I ran 9 crystals of three elements through VASP 6.6.1 at the PBEsol level. The table gives their elastic constant C13 and elastic constant C12. The mean atomic mass only depends on the formula. It isn't one of the calculated values.

| crystal | C13 (GPa) | mean atomic mass (u) | C12 (GPa) |
|---|---|---|---|
| In4SbAs3 (P3m1) | 29.0 | 101 | 39.47 |
| Ba2AsCl (R-3m) | 19.8 | 96 | 18.90 |
| Ba2SnS3 (P-3m1) | 40.9 | 82 | 29.07 |
| HfNbN2 (P-6m2) | 164.4 | 75 | 192.78 |
| NaGaSe2 (R-3m) | 22.3 | 63 | 39.18 |
| GaAl3As4 (I-42m) | 53.2 | 56 | 53.24 |
| ZrCo2Si2 (I4/mmm) | 132.6 | 53 | 132.50 |
| Sc2InN3 (P-3m1) | 102.3 | 41 | 112.54 |
| TiZnO3 (R-3) | 116.6 | 32 | 173.10 |

There is a rough trend. A higher elastic constant C13 mostly comes with a higher elastic constant C12. Compare Ba2SnS3 with In4SbAs3. Ba2SnS3 has a higher elastic constant C13 (40.9 GPa against 29.0 GPa). Its elastic constant C12, though, is lower: 29.07 GPa against 39.47 GPa. Of all these crystals, HfNbN2 has the highest elastic constant C13 and Ba2AsCl the lowest. The values are 164.4 GPa and 19.8 GPa.